The distance to the site's neighbours, change in volume per atom and substitution energy shown here were calculated for 16 point defects in crystals that contain silicon with UPET at the PET-OMat-S level.

```
crystal,crystal structure,defect,mean distance to neighbours (Å),change in volume (%),substitution energy (eV)
HfSi2,Cmcm,"Sc-doped, cell of 30 atoms",2.7955,0.2,-0.1
Mg2SiSnN4,I-4,"Cu-doped, cell of 32 atoms",2.1202,-0.5,3.2
ZrTi3Si8,Amm2,"Al-doped, cell of 36 atoms",2.7099,0.4,0.3
ZrSiC2,P6_3mc,"La-doped, cell of 32 atoms",2.3714,2.4,2.5
Si6Ge5Sn,P3m1,"B-doped, cell of 36 atoms",2.1474,-2.3,0.8
Si,R-3,"Ga-doped, cell of 32 atoms",2.4508,0.3,0.5
Si6Ge5C,Pmm2,"In-doped, cell of 24 atoms",2.5412,3.1,-0.3
Si2GeC,P3m1,"P-doped, cell of 36 atoms",2.2666,-0.5,-0.9
Ge2SiN4,Cc,"In-doped, cell of 28 atoms",2.0759,3.5,2.1
Ba2AgSi3,Fddd,"In-doped, cell of 24 atoms",2.6407,2.6,0.5
SiGe,Imm2,"As-doped, +1.2% biaxial strain in the (110) plane, cell of 32 atoms",2.4666,0.0,0.2
CdSiP2,I-42d,"V-doped, cell of 40 atoms",2.4532,-0.9,0.8
TiNiSi2,Pmmm,"Zn-doped, cell of 32 atoms",2.7076,1.6,0.8
ThCr2Si2,I4/mmm,"Ta-doped, cell of 25 atoms",3.1482,-3.7,2.4
Si15Ge,Amm2,"B-doped, cell of 32 atoms",2.0994,-2.6,0.6
ZrCuSiAs,P4/nmm,"Ge-doped, cell of 32 atoms",2.6333,-0.1,0.5
```

The largest change in volume per atom belongs to In-doped Ge2SiN4 with 3.5 %, the smallest change in volume per atom to Ta-doped ThCr2Si2 with -3.7 %. Compared crystal by crystal, change in volume per atom and substitution energy follow no recognizable pattern.

All defects are treated as neutral. Their energies refer to exchange of atoms with the pure elements.